The table lists effective hole mass and minimum direct gap for 17 sheets that contain tellurium, calculated with r2SCAN+rVV10 in VASP.

```json
[
  {"crystal": "SnSb2Te2Se2", "form": "single layer", "hole mass (mₑ)": 0.299, "minimum direct gap (eV)": 0.6},
  {"crystal": "GeSnSb4Te8", "form": "single layer", "hole mass (mₑ)": 0.377, "minimum direct gap (eV)": 0.8},
  {"crystal": "Bi2Te3", "form": "3 layers", "hole mass (mₑ)": 0.446, "minimum direct gap (eV)": 0.8},
  {"crystal": "SnPbTe2", "form": "2 layers", "hole mass (mₑ)": 0.119, "minimum direct gap (eV)": 0.8},
  {"crystal": "W2TeS3", "form": "2 layers", "hole mass (mₑ)": 1.807, "minimum direct gap (eV)": 0.9},
  {"crystal": "Ge2Sb4Te5Se3", "form": "single layer", "hole mass (mₑ)": 0.344, "minimum direct gap (eV)": 0.9},
  {"crystal": "SnBiSbTe4", "form": "single layer", "hole mass (mₑ)": 0.185, "minimum direct gap (eV)": 0.9},
  {"crystal": "ScInTe3", "form": "2 layers", "hole mass (mₑ)": 0.237, "minimum direct gap (eV)": 0.9},
  {"crystal": "ScGeBiTe4", "form": "single layer", "hole mass (mₑ)": 0.393, "minimum direct gap (eV)": 1.0},
  {"crystal": "MoTe2", "form": "4 layers", "hole mass (mₑ)": 1.506, "minimum direct gap (eV)": 1.1},
  {"crystal": "Sb4Te2Se3S", "form": "single layer", "hole mass (mₑ)": 0.509, "minimum direct gap (eV)": 1.1},
  {"crystal": "WTe2", "form": "2 layers", "hole mass (mₑ)": 0.385, "minimum direct gap (eV)": 1.1},
  {"crystal": "ScBiTe2S", "form": "single layer", "hole mass (mₑ)": 0.536, "minimum direct gap (eV)": 1.2},
  {"crystal": "WMoTe4", "form": "single layer", "hole mass (mₑ)": 0.496, "minimum direct gap (eV)": 1.2},
  {"crystal": "MoTeSe", "form": "single layer", "hole mass (mₑ)": 0.758, "minimum direct gap (eV)": 1.4},
  {"crystal": "InTe", "form": "2 layers", "hole mass (mₑ)": 2.002, "minimum direct gap (eV)": 1.5},
  {"crystal": "Mo2TeS3", "form": "single layer", "hole mass (mₑ)": 3.484, "minimum direct gap (eV)": 1.6}
]
```

The effective hole mass of Mo2TeS3, 3.484 mₑ, is the largest in the table. That of SnPbTe2, 0.119 mₑ, is the smallest. Crystals with a larger minimum direct gap mostly have a larger effective hole mass, with some exceptions. One exception: the minimum direct gap of WMoTe4 is larger than that of W2TeS3, 1.2 eV against 0.9 eV, yet its effective hole mass, 0.496 mₑ, is smaller than 1.807 mₑ. Crystals that contain sulfur (4 of them) average 1.584 mₑ in effective hole mass. The others average 0.581 mₑ.